Data brief: volume per atom and net spin moment per atom of crystals of space group P31m that contain oxygen

Below are 14 crystals of space group P31m that contain oxygen with their volume per atom and net spin moment per atom. All values were calculated with PBE+U using VASP 6.6.1.

| crystal | volume per atom (Å³) | net moment per atom (μB) |
|---|---|---|
| V5Tl3O14 | 16.86 | 0.00 |
| V5In3O14 | 16.43 | 0.00 |
| Na3V5O14 | 15.12 | 0.00 |
| Na3V3B2O12 | 14.37 | 0.00 |
| Rb3V3B2O12 | 16.01 | 0.00 |
| Ba5NiSn3O12 | 16.91 | 0.10 |
| Sr5MgV3O12 | 13.61 | 0.14 |
| V3Mn2Tl3O14 | 16.47 | 0.18 |
| Mn5Tl3O14 | 15.27 | 0.46 |
| V2Mn3In3O14 | 14.17 | 0.55 |
| Mn5Sb3O14 | 15.10 | 0.73 |
| Mn5In3O14 | 14.02 | 0.73 |
| Cs3Cr5O9 | 26.57 | 0.88 |
| Cr5Fe3O14 | 15.53 | 0.91 |

Sorting by volume per atom does not bring the net spin moment per atom into any clear order. The volume per atom is almost equal for Na3V5O14 and Mn5Sb3O14, at 15.12 Å³ and 15.10 Å³, yet their net spin moment per atom differs clearly, 0.00 μB against 0.73 μB.